Point defects in crystals that contain indium: outward shift of the neighbours and defect formation energy

We used VASP with r2SCAN to calculate the outward shift of the neighbours and defect formation energy of 8 point defects in crystals that contain indium. The table shows the values.

| crystal | crystal structure | defect | mean outward shift of neighbours (Å) | defect formation energy (eV) |
|---|---|---|---|---|
| GaIn2P3 | Imm2 | In-on-Ga antisite, cell of 30 atoms | 0.146 | 0.29 |
| GaIn5P6 | P3m1 | Ga-on-P antisite (site 1 of 6), cell of 36 atoms | 0.052 | 2.46 |
| InAg3 | P-3m1 | Ag vacancy (next to 9 Ag and 3 In), cell of 35 atoms | -0.029 | 0.72 |
| GaInP2 | P3m1 | Ga-on-In antisite, cell of 36 atoms | -0.138 | -0.39 |
| InAlSb2 | P3m1 | Al-on-In antisite, cell of 36 atoms | -0.120 | -0.08 |
| Ga2In3Sb2As3 | R3m | In-on-Sb antisite (next to 4 In), cell of 30 atoms | -0.031 | 1.20 |
| In3SbP2 | C222 | In-on-P antisite (site 3 of 3), cell of 24 atoms | 0.175 | 1.68 |
| ScInN2 | P3m1 | Sc-on-In antisite (site 1 of 3), cell of 36 atoms | -0.036 | -4.34 |

The outward shift of the neighbours ranges from -0.138 Å for the Ga-on-In antisite in GaInP2 to 0.175 Å for the In-on-P antisite in In3SbP2. Crystals with a larger outward shift of the neighbours mostly have a higher defect formation energy as well.

An exception is the In-on-Ga antisite in GaIn2P3. Its outward shift of the neighbours is larger than that of the In-on-Sb antisite in Ga2In3Sb2As3 (0.146 Å against -0.031 Å), but its defect formation energy is lower: 0.29 eV against 1.20 eV. Averaged over the 4 crystals that contain phosphorus, the outward shift of the neighbours is 0.059 Å. The other crystals average -0.054 Å.

The defects carry no charge. Their energies refer to atoms exchanged with the pure elements.